Computed band gap and lattice parameter c of selected crystals with the wurtzite structure

This entry collects calculated values of the band gap and lattice parameter c for 12 crystals with the wurtzite structure. All calculations were carried out in GPAW at the revPBE level.

```
crystal  band gap (eV)  c (Å)
InAs               0.0  7.211
InBi               0.0  7.988
InSb               0.0  7.743
HfS                0.0  8.210
SiGe               0.4  6.559
CdTe               0.7  7.723
AlSb               1.0  7.262
GaP                1.3  6.474
SiC                2.4  5.104
MgTe               2.4  7.557
MgO                3.4  5.173
BeO                7.2  4.454
```

The lattice parameter c ranges from 4.454 Å for BeO to 8.210 Å for HfS. Taken as a whole, the data suggest that a larger lattice parameter c is usually accompanied by a smaller band gap.

An exception is CdTe compared with InAs: its lattice parameter c is larger, 7.723 Å against 7.211 Å, yet its band gap, 0.7 eV, is larger than the 0.0 eV of InAs. Separating the 3 crystals that contain indium from the others gives mean lattice parameter c values of 7.647 Å and 6.502 Å respectively.